The table lists the minimum direct gap, surface energy, ionisation energy and electron affinity of 14 films with (10-11) faces. All values were calculated with r2SCAN in the unnamed code.

| crystal | crystal structure | film | minimum direct gap (eV) | surface energy (J/m²) | ionisation energy (eV) | electron affinity (eV) |
|---|---|---|---|---|---|---|
| TiZnO3(10-11) | R-3 | 8.4 Å | 3.1 | 1.270 | 6.9 | 3.790 |
| KSbO3(10-11) | R-3 | 13.6 Å | 3.2 | 0.732 | 5.0 | 1.811 |
| SrTa2O6(10-11) | P-31m | 10.4 Å | 4.9 | 0.770 | 7.4 | 2.579 |
| ZnGeO3(10-11) | R-3 | 4.1 Å | 3.0 | 0.925 | 6.8 | 3.923 |
| Sc6TeO12(10-11) | R-3 | 11.8 Å | 3.5 | 1.560 | 6.4 | 2.931 |
| ZrGe2O6(10-11) | P-31m | 12.4 Å | 3.8 | 1.257 | 7.4 | 3.628 |
| ScInO3(10-11) | R-3 | 13.2 Å | 3.0 | 1.804 | 6.3 | 3.505 |
| MgZn2N2(10-11) | P-3m1 | 10.2 Å | 0.5 | 1.100 | 3.8 | 3.240 |
| Ag6TeO6(10-11) | R-3 | 10.0 Å | 0.5 | 0.484 | 5.6 | 5.130 |
| CaMg2Sb2(10-11) | P-3m1 | 7.1 Å | 1.5 | 0.779 | 5.1 | 3.687 |
| BaCd2As2(10-11) | P-3m1 | 13.9 Å | 0.7 | 0.726 | 4.5 | 3.779 |
| MgGeO3(10-11) | R-3 | 4.1 Å | 3.8 | 1.326 | 5.6 | 2.089 |
| CaSnO3(10-11) | R-3 | 13.6 Å | 2.8 | 1.465 | 5.2 | 2.524 |
| Sc2O3(10-11) | P-3m1 | 10.3 Å | 1.8 | 2.061 | 3.6 | 1.745 |

Crystals with a larger minimum direct gap mostly have a higher ionisation energy. The tendency does not hold for KSbO3(10-11) and Ag6TeO6(10-11). The minimum direct gap of KSbO3(10-11) is larger (3.2 eV, against 0.5 eV for Ag6TeO6(10-11)). Its ionisation energy is lower (5.0 eV, against 5.6 eV). Split the table into the 11 crystals that contain oxygen and the rest. The mean ionisation energy is 6.0 eV for the first group and 4.5 eV for the second.